The following table gathers calculated densities of states near the Fermi level for 13 crystals of space group P-3m1. The calculations were performed in VASP 6.6.1 at the r2SCAN level. The mean atomic mass depends only on the formula and is therefore not a calculated quantity.

\begin{tabular}{lrr}
\hline
crystal & mean atomic mass (u) & DOS within 0.2 eV of the Fermi level (states/eV per atom) \\
\hline
Ta2NbGe3 & 112.12 & 0.6 \\
Cu3AuSn4 & 107.81 & 0.3 \\
GaAuS2 & 82.70 & 0.2 \\
Co2NiRu3 & 79.96 & 1.0 \\
Ni2Pd & 74.60 & 1.2 \\
Hf2NbO6 & 60.65 & 0.7 \\
Fe3Co2Ni & 57.35 & 1.1 \\
SrCaCu2P2 & 52.79 & 0.1 \\
Ti4Ru2CN & 52.45 & 0.5 \\
Ti4Mo2CN & 51.17 & 0.8 \\
Ti3AsO2 & 41.75 & 0.8 \\
ZrV2N3 & 39.19 & 0.7 \\
Al2Ni & 37.55 & 0.4 \\
\hline
\end{tabular}

Within this table, the density of states near the Fermi level and the mean atomic mass show no clear relation to one another. Of the crystals in the table, Ni2Pd has the highest density of states near the Fermi level, at 1.2 states/eV per atom, and SrCaCu2P2 the lowest, at 0.1 states/eV per atom.